This table holds the density of states near the Fermi level and work function that I calculated for 10 films that contain platinum. The calculations were done with PW91 in GPAW 26.7.0. The geometries had been relaxed with PBE before I ran these calculations.

\begin{tabular}{lrrrr}
\hline
crystal & crystal structure & film & DOS within 0.2 eV of the Fermi level (states/eV per atom) & work function (eV) \\
\hline
PtSi(010) & Pnma & 9.1 Å & 0.374 & 5.035 \\
NiPtSiGe(010) & P2\_1/m & 7.2 Å & 0.555 & 4.754 \\
PtAs2(11-20) & CdI2 type & 9.0 Å & 0.587 & 4.817 \\
PdPtTe2(11-20) & R3m & 6.0 Å & 0.657 & 4.931 \\
TaPtWSi2Ge(100) & – & 8 Å, Pt at the surface & 0.671 & 4.838 \\
NiCu3Pt(001) & – & 13 Å, Pt at the surface & 0.879 & 5.335 \\
Co5Pt2(111) & – & 14 Å, Pt at the surface & 1.041 & 5.301 \\
CoNiPt(001) & – & 13 Å, Pt at the surface & 1.243 & 5.045 \\
Co2Ni2AuPt(001) & – & 13 Å, Au at the surface & 1.294 & 5.105 \\
Pt4Ir(001) & I4/m & 3.9 Å & 1.563 & 5.843 \\
\hline
\end{tabular}

As a rule, the work function is larger where the density of states near the Fermi level is higher, though not in every case. This does not hold for PtAs2(11-20) and PtSi(010). Although PtAs2(11-20) has the higher density of states near the Fermi level (0.587 states/eV per atom against 0.374 states/eV per atom), its work function of 4.817 eV is smaller than that of PtSi(010), 5.035 eV. The largest value of work function in this set, 5.843 eV, is that of Pt4Ir(001). The smallest, 4.754 eV, is that of NiPtSiGe(010).